The table below lists the Debye temperature, shear modulus, longitudinal speed of sound and density of 10 crystals of space group I-42m, calculated with PBEsol in the unnamed plane-wave code.

```
crystal,elastic Debye temperature (K),shear modulus (GPa),longitudinal speed of sound (km/s),density (g/cm³)
TlAgHg2Te4,138.4,13,2.829,7.407
AlAgHg2Se4,174.7,16,3.399,6.705
LiAlCd2Se4,210.7,16,3.740,4.692
MgCd2HgS4,216.1,17,4.093,4.943
ZnAg2SnS4,233.7,19,4.305,4.927
Cu2HgSiSe4,237.3,25,4.034,6.324
Mg2ZnHgS4,265.2,20,4.672,4.130
Ga4SbAsP2,346.8,43,5.106,4.926
Cu3PS4,383.1,37,5.778,4.331
Be2AlCuS4,525.3,49,7.217,3.060
```

The density and the longitudinal speed of sound tend to move in opposite directions: where the density is higher, the longitudinal speed of sound is mostly lower. MgCd2HgS4 and LiAlCd2Se4 run against this tendency. MgCd2HgS4 has the higher density of the two (4.943 g/cm³ against 4.692 g/cm³), yet its longitudinal speed of sound is higher (4.093 km/s against 3.740 km/s). For the 5 entries that contain sulfur, the density averages 4.278 g/cm³. The remaining entries average 6.011 g/cm³. Of the crystals in the table, TlAgHg2Te4 has the highest density (7.407 g/cm³) and Be2AlCuS4 the lowest (3.060 g/cm³).